## Calculated formation energy and minimum optical phonon frequency for crystals that contain niobium

The table below lists formation energy and minimum optical phonon frequency for 19 crystals that contain niobium, all calculated with SevenNet-l3i5 in SevenNet.

| crystal | structure | formation energy (eV/atom) | min. optical phonon at Γ (cm⁻¹) |
|---|---|---|---|
| Sr2NbPbO6 | Fm-3m | -2.24 | -194.21 |
| Rb3Ta2NbO9 | P-3m1 | -2.49 | -189.77 |
| NbMo3N4 | Pm-3m | -0.31 | -277.55 |
| NbAsO4 | Cmmm | -1.77 | -265.69 |
| Mg2ScNbO6 | P4/mmm | -2.37 | -246.37 |
| Ta2NbV2C5 | Immm | -0.48 | 89.83 |
| ScNbO4 | I-4m2 | -2.98 | -45.62 |
| NbAlPb2O6 | Pmm2 | -2.08 | -35.03 |
| HfTa3NbC5 | I4mm | -0.70 | 75.65 |
| Ba2YNbO6 | Fm-3m | -3.04 | -83.79 |
| Ba4NbSbS8 | C2/m | -1.46 | -84.10 |
| Nb2S5 | C2/m | -0.65 | -66.29 |
| Li2Nb2PbO7 | I4/mmm | -2.24 | -160.81 |
| TaNb3In2Ge4Sb2 | I4mm | -0.16 | 20.38 |
| Ca2NbBiO6 | P4/mmm | -2.06 | -247.98 |
| Sr3Nb2SnO9 | P4/mmm | -2.56 | 50.12 |
| Zr4NbO10 | Immm | -3.05 | -159.12 |
| NbInPb2O6 | P4/mmm | -1.67 | -240.24 |
| NaNb2HO6 | R3 | -2.04 | -1600.26 |

There is no obvious pattern connecting formation energy with minimum optical phonon frequency in the table. The highest minimum optical phonon frequency in the table belongs to Ta2NbV2C5, at 89.83 cm⁻¹, and the lowest to NaNb2HO6, at -1600.26 cm⁻¹.

A quick note on the table: negative frequencies stand for imaginary ones. An imaginary frequency means the structure is not stable in this form.